The table lists volume per atom, Debye temperature and elastic constant C12 for 6 crystals that contain lanthanum, calculated with PBEsol in Quantum ESPRESSO.

```
crystal    structure  volume per atom (Å³)  elastic Debye temperature (K)  C12 (GPa)
LaRu3B2       P6/mmm                13.300                         461.98        175
LaAl3Pd2      P6/mmm                18.201                         374.63         68
LaGa2         P6/mmm                23.044                         335.52         42
LaP        rock salt                26.701                         327.84         27
La3In     Cu3Au type                30.586                         182.95         33
La3AlP         Pm-3m                33.438                         253.21          9
```

The volume per atom ranges from 13.300 Å³ for LaRu3B2 to 33.438 Å³ for La3AlP. Crystals with a higher elastic constant C12 mostly have a smaller volume per atom. The trend breaks for La3In and LaP. Although the elastic constant C12 of La3In is higher, at 33 GPa against 27 GPa, its volume per atom of 30.586 Å³ is larger than the 26.701 Å³ of LaP.